**Crystals that contain aluminium, calculated density, minimum direct gap and mean nearest-neighbour distance**

VASP calculations with r2SCAN gave the density, minimum direct gap and mean nearest-neighbour distance of the 10 crystals that contain aluminium tabulated below.

```
crystal	structure	density (g/cm³)	minimum direct gap (eV)	mean nearest-neighbour distance (Å)
YAl3O6	C2/m	3.89	5.38	1.83
KZr2AlO6	Amm2	3.18	3.94	1.96
BaHfAl2O6	P4/mmm	7.45	2.98	1.99
AlN	NiAs type	4.06	6.00	2.03
NaAlO2	Fd-3m	2.18	2.06	2.11
Al2Ga3As5	I-4m2	4.64	1.46	2.45
AlInAsP	Pmm2	4.26	1.57	2.45
AlSe	I4/mmm	4.38	1.74	2.48
Al4In2Sb3As3	Cm	4.63	0.77	2.56
Al2BiSb	R3m	5.16	0.79	2.70
```

A larger mean nearest-neighbour distance tends to go with a smaller minimum direct gap. The tendency fails for AlN compared with KZr2AlO6: mean nearest-neighbour distance 2.03 Å against 1.96 Å, yet minimum direct gap 6.00 eV against 3.94 eV, so its minimum direct gap is larger despite its larger mean nearest-neighbour distance. Of these crystals, AlN has the largest minimum direct gap, at 6.00 eV, and Al4In2Sb3As3 the smallest minimum direct gap, at 0.77 eV.